# A table of lattice parameter b, mean nearest-neighbour distance and lattice parameter c for crystals of space group P2_1/c that contain selenium

For 6 crystals of space group P2_1/c that contain selenium we calculated the lattice parameter b, mean nearest-neighbour distance and lattice parameter c with LDA, using VASP, and the results are collected in the table below.

```
crystal  b (Å)  mean nearest-neighbour distance (Å)  c (Å)
SiSe2O6   6.49                                 1.73   8.48
TaSeN     5.72                                 2.22   5.61
OsSbSe    6.29                                 2.50   6.40
ZrSe2     6.64                                 2.64   6.50
HfSe2     6.60                                 2.62   6.46
GeSnSe4   6.51                                 2.56   6.96
```

At one end of the range sits ZrSe2, whose lattice parameter b is 6.64 Å, and at the other end sits TaSeN, with 5.72 Å. As a rule, though not in every case, the crystals with a larger mean nearest-neighbour distance are also those with a larger lattice parameter b. A counterexample is TaSeN, whose mean nearest-neighbour distance (2.22 Å) is larger than that of SiSe2O6 (1.73 Å) but whose lattice parameter b (5.72 Å) is smaller than the value for SiSe2O6 (6.49 Å).